For 14 point defects in crystals that contain magnesium, the change in volume per atom and substitution energy were calculated at the PBEsol level using VASP 6.6.1. The results are collected in the following table.

| crystal | crystal structure | defect | change in volume (%) | substitution energy (eV) |
|---|---|---|---|---|
| MgZnCd2S4 | P3m1 | Sb-doped, cell of 32 atoms | 2.7 | 2.69 |
| Mg2TiSiO6 | R3 | Ga-doped, cell of 40 atoms | 2.5 | 4.81 |
| Mg3CdO4 | P4/mmm | F-doped, −1% biaxial strain in the (001) plane, cell of 32 atoms | 1.9 | 1.08 |
| Mg2HfSiAs4 | I-4 | In-doped, cell of 32 atoms | 1.7 | 0.79 |
| MgZn5O6 | P31m | F-doped, cell of 36 atoms | 1.7 | 0.22 |
| MgAlInO4 | Imma | Zn-doped, cell of 28 atoms | 1.5 | 5.64 |
| Mg5ZnO6 | Cmmm | Na-doped, cell of 48 atoms | 0.5 | 3.92 |
| MgZn2O3 | P3m1 | Fe-doped, cell of 36 atoms | 0.3 | 1.49 |
| KMgP | Cmme | Ba-doped, −4.5% biaxial strain in the (110) plane, cell of 24 atoms | 0.3 | 0.32 |
| Mg2TiGeO6 | R3 | Ga-doped, cell of 40 atoms | 0.0 | 5.81 |
| Mg2AsI | P3m1 | Au-doped, −0.75% biaxial strain in the (0001) plane, cell of 36 atoms | −0.1 | 1.59 |
| MgHfB4 | Pmmm | Li-doped, cell of 24 atoms | −0.8 | 0.34 |
| Mg | fcc | Ga-doped, cell of 27 atoms | −1.5 | −0.31 |
| MgCd3S4 | R3m | Cu-doped, cell of 32 atoms | −1.6 | 3.28 |

Of all entries, Ga-doped Mg2TiGeO6 has the highest substitution energy (5.81 eV) and Ga-doped Mg the lowest (−0.31 eV). Knowing the substitution energy of a crystal in this table says little about its change in volume per atom. Of the crystals in the table, 7 contain oxygen. Their mean substitution energy is 3.28 eV, against 1.24 eV for the others. All defects are taken as neutral. Their energies are given for exchange of atoms with the pure elements.